Computed formation energy, band gap and effective hole mass across crystals that contain zinc

For 8 crystals that contain zinc, formation energy, band gap and effective hole mass were computed with Quantum ESPRESSO 7.5 at the PBE level and are collected below.

| crystal | structure | formation energy (eV/atom) | band gap (eV) | hole mass (mₑ) |
|---|---|---|---|---|
| ZnCdC2S6 | R-3 | 0.021 | 0.60 | 0.87 |
| Zn2GeSnN4 | Pc | -0.044 | 0.71 | 0.28 |
| ZnGaInTe4 | I-4 | -0.375 | 0.89 | 0.20 |
| Zn4CdTe4S | Imm2 | -0.518 | 0.88 | 0.18 |
| Mg2Zn5CdS8 | R3m | -0.930 | 1.70 | 0.65 |
| Sr2ZnP2 | Ibam | -0.947 | 0.79 | 0.40 |
| MgZn4O5 | I-4m2 | -1.651 | 1.05 | 0.61 |
| MgZnSnO4 | Pmc2_1 | -1.832 | 1.79 | 2.20 |

Formation energies range from -1.832 eV/atom for MgZnSnO4 to 0.021 eV/atom for ZnCdC2S6. The data show a tendency for band gap to be smaller where formation energy is higher. This does not hold for ZnGaInTe4 and Sr2ZnP2: ZnGaInTe4 has the higher formation energy (-0.375 eV/atom against -0.947 eV/atom), but its band gap is larger (0.89 eV against 0.79 eV). The 3 crystals that contain magnesium have a mean formation energy of -1.471 eV/atom, the others -0.373 eV/atom.